The table lists the shear modulus, elastic constant C12 and elastic constant C44 of 11 crystals of three elements, calculated with MACE-MPA-0 in MACE.

| crystal | structure | shear modulus (GPa) | C12 (GPa) | C44 (GPa) |
|---|---|---|---|---|
| Hg3Te2S | I-4m2 | 15 | 19.5 | 21 |
| CdHg4S5 | I-4m2 | 15 | 27.6 | 24 |
| GaInTe2 | P4/mmm | 19 | 36.7 | 16 |
| ZnNiBi2 | P-3m1 | 28 | 43.8 | 36 |
| Al2RhMo | P4/mmm | 77 | 87.2 | 100 |
| CsNbO3 | cubic perovskite | 100 | 93.4 | 99 |
| Mn3Cd2O5 | I4/mmm | 53 | 107.0 | 59 |
| ZrCoP | half-Heusler | 61 | 146.6 | 57 |
| NiMoGe | I4mm | 31 | 154.5 | 46 |
| TaAlCo6 | P-6m2 | 65 | 184.9 | 59 |
| TaNb5N6 | P-6m2 | 183 | 205.0 | 174 |

Crystals with a higher shear modulus tend to have a higher elastic constant C44. The tendency does not hold for GaInTe2 and CdHg4S5. The shear modulus of GaInTe2 is higher, 19 GPa against 15 GPa, but its elastic constant C44, 16 GPa, is lower than that of CdHg4S5, 24 GPa.